**The electron affinity, minimum direct gap and ionisation energy of films with (001) faces as calculated**

I used VASP with RPBE to calculate the electron affinity, minimum direct gap and ionisation energy of 10 films with (001) faces. The table collects the results. I had relaxed the crystal structures with PBE before these calculations.

| crystal | crystal structure | film | electron affinity (eV) | minimum direct gap (eV) | ionisation energy (eV) |
|---|---|---|---|---|---|
| BiAsO4(001) | I4_1/a | 5.9 Å | 4.6 | 2.8 | 7.165 |
| SrMoO4(001) | I4_1/a | 12.2 Å | 3.4 | 3.7 | 7.045 |
| HfTiO4(001) | P2/c | 10.3 Å | 3.7 | 2.2 | 5.936 |
| SnF2(001) | P4_12_12 | 6.4 Å | 2.6 | 3.2 | 5.480 |
| Ge(001) | diamond | 4.3 Å, H-capped | 3.3 | 2.1 | 5.406 |
| SrMgO2(001) | Pnma | 17.1 Å | 2.6 | 2.9 | 5.397 |
| AgCl(001) | rock salt | 11.2 Å | 4.2 | 2.4 | 5.487 |
| SiGeO4(001) | P2/c | 9.3 Å | 4.1 | 3.2 | 7.316 |
| PbTe(001) | rock salt | 6.6 Å | 3.1 | 1.3 | 4.465 |
| KSClO3(001) | – | 7 Å, S at the surface | 3.8 | 2.2 | 6.000 |

No crystal here has an ionisation energy above that of SiGeO4(001) (7.316 eV) or below that of PbTe(001) (4.465 eV). Crystals with a higher ionisation energy mostly have a larger electron affinity as well.

I note SrMoO4(001) and AgCl(001) as one departure from the rule. The ionisation energy of SrMoO4(001) (7.045 eV) is higher than that of AgCl(001) (5.487 eV), and still its electron affinity, 3.4 eV, is smaller than 4.2 eV. The 6 crystals that contain oxygen have a mean ionisation energy of 6.476 eV, the others one of 5.210 eV.